Calculated values (HSE06, VASP 6.6.1) of the electron affinity, ionisation energy and minimum direct gap are listed for 12 films that contain selenium. Structural relaxation was done separately, with r2SCAN.

```
crystal            crystal structure    film  electron affinity (eV)  ionisation energy (eV)  minimum direct gap (eV)
MgZn2Se3(11-20)                 P3m1   8.1 Å                    3.29                   6.492                    3.200
LaSeF(11-20)                P6_3/mmc   4.2 Å                    3.71                   6.461                    2.748
InAgSe2(110)                   I-42d  10.7 Å                    4.39                   6.262                    1.877
ZnHgTeSe(11-20)                 P3m1   4.3 Å                    3.23                   6.114                    2.882
Hg5TeSe4(100)                  I-4m2   8.8 Å                    4.45                   5.642                    1.190
RhPSe(001)                     P2_13  11.6 Å                    4.77                   5.460                    0.747
Sc2Ge2Te4Se(010)                  Cm  11.5 Å                    3.55                   5.328                    1.887
In2CuAsSe2(100)                I-4m2   8.4 Å                    4.38                   5.188                    0.836
Sn3TeSe2(100)                   Immm   4.4 Å                    3.46                   4.777                    1.439
Sn2Pb3Se4S(11-20)                R3m   8.5 Å                    3.29                   4.773                    1.566
CuBiSeO(100)                  P4/nmm   3.9 Å                    3.17                   4.339                    1.341
SnSe(001)                  rock salt   9.0 Å                    3.66                   4.301                    0.640
```

MgZn2Se3(11-20) has the highest ionisation energy in the table, 6.492 eV, and SnSe(001) the lowest, 4.301 eV. The ionisation energy tends to be higher where the minimum direct gap is larger.

An exception: the minimum direct gap of Sn2Pb3Se4S(11-20) is larger than that of RhPSe(001) (1.566 eV against 0.747 eV), but its ionisation energy is lower (4.773 eV against 5.460 eV). Of the crystals, 3 contain tin. Their mean ionisation energy is 4.617 eV, against 5.698 eV for the others.